Data brief on crystals of space group C2/m: minimum direct gaps

This brief covers 9 crystals of space group C2/m. The minimum direct gaps in the table come from my r2SCAN calculations in VASP. All calculations start from structures relaxed with PBEsol. I took the mean atomic mass from the formula, not from the calculations.

```
crystal,mean atomic mass (u),minimum direct gap (eV)
Sb4N3F3,59,0.5
Pb2TeS,144,0.8
Y6ScAlN8,45,0.9
Y6ScGaN8,48,1.0
Y6ScInN8,50,1.1
Sc4AlN5,28,1.7
Ba2TaBiO6,76,2.8
Ga4GeO8,37,3.0
Ba2LaSbO6,63,4.7
```

The minimum direct gap does not follow the mean atomic mass in any clear way here. I see a steady rise of the minimum direct gap in the series Y6ScAlN8 0.9 eV, Y6ScGaN8 1.0 eV, Y6ScInN8 1.1 eV, where one element moves down its group. The crystals that contain oxygen, 3 in number, average 3.5 eV in minimum direct gap, while the rest average 1.0 eV.